The values in the table are the volume per atom and lattice parameter c of 6 crystals of the NiAs type, each calculated with SG4 in VASP 6.6.1.

| crystal | volume per atom (Å³) | c (Å) |
|---|---|---|
| NiSn | 16.738 | 5.02 |
| RhSn | 18.723 | 5.69 |
| PdSn | 19.694 | 5.50 |
| AuSn | 22.393 | 5.52 |
| MgTe | 25.517 | 6.79 |
| CdTe | 27.175 | 7.01 |

The volume per atom ranged from 16.738 Å³ for NiSn to 27.175 Å³ for CdTe. Crystals with a larger volume per atom mostly had a larger lattice parameter c as well. Not every pair followed this tendency. PdSn had the larger volume per atom (19.694 Å³ against 18.723 Å³ for RhSn), yet its lattice parameter c was smaller: 5.50 Å against 5.69 Å.